### Computed substitution energy and change in volume per atom across cadmium-doped crystals that contain phosphorus

Here are 9 cadmium-doped crystals that contain phosphorus with their substitution energy and change in volume per atom. Every value was computed with PET-OMAD-S, and the runs were done in UPET 0.3.1.

```
crystal,crystal structure,defect,substitution energy (eV),change in volume (%)
GaAlP2,P-4m2,"Cd-doped, cell of 32 atoms",1.66,1.3
GaP,R3m,"Cd-doped, +1.6% biaxial strain in the (111) plane, cell of 32 atoms",1.13,0.6
CaCuP,P6_3/mmc,"Cd-doped, cell of 24 atoms",0.95,2.8
GaInAsP,P-4m2,"Cd-doped, +1.5% biaxial strain in the (001) plane, cell of 32 atoms",0.86,0.7
InP,zinc blende,"Cd-doped, cell of 32 atoms",0.70,-0.2
InTlP2,Cm,"Cd-doped, −2% biaxial strain in the (11-20) plane, cell of 36 atoms",0.69,-0.1
In4AsP3,R3m,"Cd-doped, cell of 32 atoms",0.69,-0.2
GaIn3As2P2,Cm,"Cd-doped, cell of 32 atoms",0.68,-0.2
In2SbP,R3m,"Cd-doped, cell of 28 atoms",0.48,-0.6
```

Crystals with a higher substitution energy mostly have a larger change in volume per atom as well, though the trend is not strict. Not every crystal fits, though. Cd-doped InP has a substitution energy of 0.70 eV against 0.69 eV for Cd-doped InTlP2, but its change in volume per atom, at -0.2 %, is smaller than the -0.1 % of Cd-doped InTlP2.

All defects here are neutral. Their energies are for atoms exchanged with the pure elements.